For this table we took 17 crystals that contain oxygen and ran PBEsol calculations in SIESTA to get their densities of states near the Fermi level. Before any of this, the crystal structures had been relaxed with PBE. We did not compute the mean atomic mass. We just read it off the chemical formula. The calculations said nothing about whether all of these crystals can be made. A few of them exist only on paper.

| crystal | mean atomic mass (u) | DOS within 0.2 eV of the Fermi level (states/eV per atom) |
|---|---|---|
| TiVO4 (I-4m2) | 27.13 | 0.54 |
| VO2 (P4_2/mnm) | 27.65 | 0.51 |
| Ni2CuO3 (I4/mmm) | 38.15 | 0.62 |
| Mn2SbAsO6 (R3m) | 40.26 | 0.15 |
| Sr2TiNbO6 (P4/mmm) | 41.20 | 0.20 |
| ZrNb2O6 (Immm) | 41.45 | 0.99 |
| Sr2ZrNbO6 (P4/mmm) | 45.54 | 0.20 |
| Sr2CuO3 (Immm) | 47.80 | 0.12 |
| Sr2NbSnO6 (P4/mmm) | 48.29 | 0.27 |
| In2CuSnO6 (P-6m2) | 50.79 | 0.20 |
| ZrTaNbO6 (P3m1) | 51.23 | 0.75 |
| BaSrCu2O4 (Amm2) | 52.00 | 0.18 |
| NaRu2BiO6 (P4mm) | 53.01 | 0.58 |
| BaRuO3 (cubic perovskite) | 57.28 | 0.60 |
| BaCaCd2O4 (P4/mmm) | 58.28 | 0.10 |
| ScBiO3 (I4/mcm) | 60.39 | 0.54 |
| NbSnPb2O6 (P4/mmm) | 72.20 | 0.30 |

Put side by side, mean atomic mass and density of states near the Fermi level showed no clear relation for these crystals. With almost equal mean atomic masses (51.23 u for ZrTaNbO6, 52.00 u for BaSrCu2O4), the two still differed clearly in density of states near the Fermi level, 0.75 states/eV per atom against 0.18 states/eV per atom. Of all the crystals, ZrNb2O6 had the highest density of states near the Fermi level, 0.99 states/eV per atom, and BaCaCd2O4 had the lowest density of states near the Fermi level, 0.10 states/eV per atom. Among the 5 crystals that contain strontium, the average density of states near the Fermi level was 0.19 states/eV per atom, against 0.49 states/eV per atom among all the others.